# Density and lattice parameter a for crystals of space group R32 that contain indium

This table holds density and lattice parameter a of 7 crystals of space group R32 that contain indium. None of it is measured. I calculated everything with PET-OMAD-S in UPET. The mean atomic mass is not a calculated result. It follows from the formula.

| crystal | mean atomic mass (u) | density (g/cm³) | a (Å) |
|---|---|---|---|
| In5Au6Bi | 163.74 | 12.096 | 7.5082 |
| AlInS3 | 47.60 | 4.060 | 6.3228 |
| Mg5In | 39.39 | 2.943 | 5.4505 |
| GaInO3 | 46.51 | 6.888 | 5.2833 |
| ScInO3 | 41.55 | 5.666 | 5.4038 |
| LaIn2BO6 | 47.54 | 6.165 | 5.3120 |
| GaInS3 | 56.14 | 4.671 | 6.3713 |

In5Au6Bi has the largest lattice parameter a in the table, 7.5082 Å. GaInO3 has the smallest, 5.2833 Å. A larger lattice parameter a tends to go with a higher mean atomic mass, though not in every case. Mg5In and GaInO3 go against this. Mg5In has the larger lattice parameter a (5.4505 Å against 5.2833 Å), yet its mean atomic mass is lower: 39.39 u against 46.51 u. Crystals that contain oxygen (3 of them) show a mean lattice parameter a of 5.3330 Å. The others show 6.4132 Å.